Calculated distance to the site's neighbours and change in volume per atom for point defects in crystals that contain tin

Below are 18 point defects in crystals that contain tin with their distance to the site's neighbours and change in volume per atom. All values were calculated with PBE using CP2K.

| crystal | crystal structure | defect | mean distance to neighbours (Å) | change in volume (%) |
|---|---|---|---|---|
| Si3Ge2Sn2C3 | R3m | 25% In | 2.5921 | 1.9 |
| AgSnSe2 | R-3m | 25% Pb | 2.9922 | 1.2 |
| Si3Ge5Sn3C | P3m1 | Sb-doped, cell of 36 atoms | 2.7163 | 1.9 |
| SnPb3Te3Se | P4/mmm | P-doped, cell of 32 atoms | 3.0122 | -1.1 |
| SiGeSn2 | P3m1 | 25% In | 2.8186 | -1.1 |
| SiGe5Sn2 | P3m1 | 20% Ga | 2.5798 | 0.0 |
| SiGe6Sn5 | P31m | C-doped, cell of 36 atoms | 2.2677 | -3.3 |
| PtSn | NiAs type | 12.5% Ag | 2.8475 | 1.3 |
| SrCaSn | Pnma | 12.5% Y | 3.7068 | -2.2 |
| Si2GeSnC2 | P3m1 | 25% As | 2.0752 | -1.5 |
| Si3GeSnC3 | P3m1 | 8.33% N | 2.0398 | 0.3 |
| HfTiSn2S8 | C2/m | Sb-doped, cell of 24 atoms | 2.6272 | 7.3 |
| Si3Ge5Sn2 | R3m | 5% C | 2.1558 | -3.1 |
| RbSn2AsBr2 | P-6m2 | Se-doped, cell of 24 atoms | 3.2947 | -0.5 |
| SnSiO4 | P2_1 | Ge-doped, cell of 36 atoms | 1.7571 | -2.2 |
| ZnSnAs2 | R3m | 12.5% Se | 2.6417 | 1.9 |
| Si4Ge3Sn2C3 | P3m1 | 16.7% N | 1.8283 | 0.9 |
| Zr10AlGaSn6 | P-31m | 5% Hf | 3.0559 | -0.2 |

The change in volume per atom does not follow the distance to the site's neighbours in any clear way here.